This table contains 9 films that contain lanthanum. Their work function and surface energy were not taken from experiment but calculated with PBEsol in VASP.

| crystal | crystal structure | film | work function (eV) | surface energy (J/m²) |
|---|---|---|---|---|
| LaCo2P2(101) | I4/mmm | 3.5 Å | 4.53 | 1.6 |
| LaOs2Si2(100) | I4/mmm | 4.2 Å | 4.17 | 2.3 |
| LaIrSi3(100) | I4mm | 8.5 Å | 4.11 | 1.4 |
| La2Al6AuPt(010) | Cm | 8.7 Å | 4.03 | 1.4 |
| LaCoCuGe2(100) | I-4m2 | 4.1 Å | 3.82 | 1.3 |
| LaSn2(100) | Cmmm | 6.8 Å | 3.73 | 1.0 |
| LaInPd2(10-10) | P6_3/mmc | 4.0 Å | 3.27 | 1.4 |
| LaY(11-20) | WC type | 10.9 Å | 2.91 | 1.0 |
| LaNiBN(001) | P4/nmm | 14.7 Å | 2.18 | 1.0 |

The largest work function in the table is found for LaCo2P2(101) (4.53 eV), the smallest for LaNiBN(001) (2.18 eV). Crystals with a larger work function tend to have a higher surface energy as well. An exception to this tendency is LaCoCuGe2(100): its work function is larger than that of LaInPd2(10-10) (3.82 eV against 3.27 eV), yet its surface energy is lower (1.3 J/m² against 1.4 J/m²). LaOs2Si2(100) and LaIrSi3(100) have nearly the same work function (4.17 eV and 4.11 eV), but clearly different values of the surface energy (2.3 J/m² and 1.4 J/m²).